The table below lists the ionisation energy, electron affinity and band gap of 8 films that contain sulfur, all calculated with LAK in VASP. These calculations start from structures that had already been relaxed with PBE.

```
crystal        crystal structure    film  ionisation energy (eV)  electron affinity (eV)  band gap (eV)
CuAgS(010)                  Cmcm   3.4 Å                     5.3                   3.781           1.56
Cd4HgS5(100)               I-4m2   4.2 Å                     6.2                   4.023           2.15
Rh2S3(0001)                 R-3c   7.9 Å                     5.3                   4.916           0.43
MgCdS2(11-20)               P3m1   8.2 Å                     6.7                   3.591           3.14
Ag2SO4(001)                 Fddd  12.3 Å                     6.6                   4.789           1.80
NaYbS2(11-20)               R-3m   7.8 Å                     5.5                   2.314           3.16
TaTlS3(010)                 Pnma   3.5 Å                     6.7                   5.042           1.68
CoSbS(001)                 P2_13   8.8 Å                     4.9                   4.437           0.49
```

The band gap ranges from 0.43 eV for Rh2S3(0001) up to 3.16 eV for NaYbS2(11-20). On the whole, the band gap and the electron affinity move in opposite directions: a larger band gap tends to come with a smaller electron affinity.

The trend breaks for Ag2SO4(001) and CuAgS(010). Ag2SO4(001) has a band gap of 1.80 eV and CuAgS(010) one of 1.56 eV, yet the electron affinity is 4.789 eV for Ag2SO4(001) and 3.781 eV for CuAgS(010), so larger for Ag2SO4(001). MgCdS2(11-20) and NaYbS2(11-20) have nearly the same band gap (3.14 eV and 3.16 eV), but clearly different electron affinities (3.591 eV and 2.314 eV).